This table holds the volume per atom and lattice thermal conductivity at 300 K of 8 crystals of space group P3m1 that contain sulfur. The numbers come from PBEsol calculations run in the unnamed code.

| crystal | volume per atom (Å³) | lattice thermal conductivity at 300 K (W/(m K)) |
|---|---|---|
| Hg3Se2S | 27.672 | 0.70 |
| Cd4Te2SeS | 30.133 | 3.25 |
| Cd3Se2S | 26.955 | 5.87 |
| ZnCd5S6 | 23.768 | 8.14 |
| ZnCd3S4 | 23.290 | 8.42 |
| MgZn5Se2S4 | 20.787 | 11.95 |
| Zn3Se2S | 21.299 | 13.63 |
| Zn6SeS5 | 19.728 | 18.62 |

As a rule, a larger volume per atom comes with a lower lattice thermal conductivity at 300 K. There may be exceptions. Compare Cd4Te2SeS (volume per atom 30.133 Å³, lattice thermal conductivity at 300 K 3.25 W/(m K)) with Hg3Se2S (volume per atom 27.672 Å³, lattice thermal conductivity at 300 K 0.70 W/(m K)). Cd4Te2SeS has the larger volume per atom, yet the higher lattice thermal conductivity at 300 K. Going down a group gives this series: Zn3Se2S 21.299 Å³, Cd3Se2S 26.955 Å³, Hg3Se2S 27.672 Å³. The volume per atom grows with every step.